# Table of layer spacing, mean nearest-neighbour distance and energy above the bulk for sheets that contain tin

The following table holds the layer spacing, mean nearest-neighbour distance and energy above the bulk of 7 sheets that contain tin. Each value was obtained from a rev-vdW-DF2 calculation in CP2K.

```
crystal        form  layer spacing (Å)  mean nearest-neighbour distance (Å)  energy above the bulk (J/m²)
HfSnSe2S2  2 layers              6.074                                 2.60                           0.3
TaSnSe2S2  2 layers              5.937                                 2.53                           0.4
SnBiSbTe4  2 layers             14.099                                 3.13                           0.4
HfSnSeS3   2 layers              5.904                                 2.58                           0.4
GeSnS4     3 layers              5.442                                 2.30                           0.4
ZrSnS4     4 layers              5.755                                 2.58                           0.4
TiSnS4     2 layers              5.699                                 2.47                           0.4
```

As a rule, a larger mean nearest-neighbour distance goes with a larger layer spacing, though the rule need not hold for every pair. The tendency does not hold for ZrSnS4 and TaSnSe2S2. Although the mean nearest-neighbour distance is larger for ZrSnS4, at 2.58 Å compared with 2.53 Å, its layer spacing of 5.755 Å is smaller than the 5.937 Å of TaSnSe2S2.